Crystals that contain titanium: calculated phonon-limited resistivity at 300 K, Poisson's ratio and longitudinal speed of sound

The table lists the phonon-limited resistivity at 300 K, Poisson's ratio and longitudinal speed of sound of 11 crystals that contain titanium. All values were calculated with PBEsol in the unnamed plane-wave code.

```
crystal            resistivity from phonons at 300 K (μΩ cm)  Poisson's ratio  longitudinal speed of sound (km/s)
ZrHfTi2Si4 (Pm)                                         21.5            0.228                                6.82
TiNbN2 (Pmm2)                                           25.2            0.243                                8.91
TiTa2CN2 (P-6m2)                                        32.5            0.254                                6.84
TiTaCN (P3m1)                                           22.6            0.273                                7.10
TiWGe (I4mm)                                            41.7            0.277                                5.50
TiMo2N (P4/nmm)                                         27.2            0.293                                7.17
TiCu4Ag (F-43m)                                         58.3            0.305                                5.37
ZrTiVC2 (R3m)                                           26.2            0.312                                6.69
TiAlNiCu (F-43m)                                        33.8            0.320                                6.32
TiMo (Cmmm)                                             16.8            0.377                                5.77
TiTa2Mo3 (P4/mmm)                                       11.7            0.384                                4.97
```

- The Poisson's ratio ranges from 0.228 for ZrHfTi2Si4 to 0.384 for TiTa2Mo3.
- Crystals with a higher longitudinal speed of sound tend to have a lower Poisson's ratio.
- TiMo2N runs against this tendency when compared with ZrHfTi2Si4. Its longitudinal speed of sound is higher, with 7.17 km/s as opposed to 6.82 km/s. Its Poisson's ratio, however, is higher, with 0.293 as opposed to 0.228.
- A mean Poisson's ratio of 0.351 is found for the 3 crystals that contain molybdenum. The other crystals give a mean of 0.277.
- ZrHfTi2Si4 and ZrTiVC2 have nearly the same longitudinal speed of sound, 6.82 km/s and 6.69 km/s. Their Poisson's ratios differ clearly, at 0.228 and 0.312.